### Formation energy, density and mean nearest-neighbour distance across crystals of space group Pnma

SIESTA 5.4.2 calculations with PBEsol give the formation energy, density and mean nearest-neighbour distance of the 17 crystals of space group Pnma listed here. Mean atomic masses are taken from the formulas rather than computed.

```
crystal,formation energy (eV/atom),density (g/cm³),mean atomic mass (u),mean nearest-neighbour distance (Å)
FeB,-0.4653,7.10,33.33,1.96
ZrO2,-3.3793,3.24,41.07,1.99
VOF,-2.6127,4.91,28.65,2.02
WPb2O5,-1.8019,9.94,84.78,2.05
NaMgF3,-3.3552,3.02,20.86,2.06
FeAs,-0.1965,8.23,65.38,2.32
CoGe,-0.2163,8.50,65.78,2.33
TiCoSi,-0.8961,5.87,44.96,2.37
RhGe,-0.5196,9.70,87.77,2.47
PdGe,-0.4701,9.28,89.53,2.50
PtGe,-0.4538,13.56,133.86,2.51
YNi,-0.3965,6.36,73.80,2.65
YCu,-0.2093,6.14,76.23,2.72
LaCu,-0.1002,7.19,101.23,2.77
Ca2Cu,-0.0441,2.75,47.90,2.80
LaSi,-0.7870,5.57,83.50,2.81
ZrTe,-0.9267,7.52,109.41,2.88
```

The density is highest for PtGe, at 13.56 g/cm³, and lowest for Ca2Cu, at 2.75 g/cm³. Density and mean atomic mass tend to increase together across the table.

The trend does not hold for FeB and LaSi: with a higher density (7.10 g/cm³ against 5.57 g/cm³), FeB has a lower mean atomic mass (33.33 u against 83.50 u). More room per atom (24.877 Å³, against 7.789 Å³ for FeB) makes LaSi the less dense crystal, despite its heavier atoms. The density barely separates FeB (7.10 g/cm³) from LaCu (7.19 g/cm³), whereas the mean atomic mass does: 33.33 u against 101.23 u. The mean density is 10.26 g/cm³ for the 4 crystals that contain germanium and 5.99 g/cm³ for all others.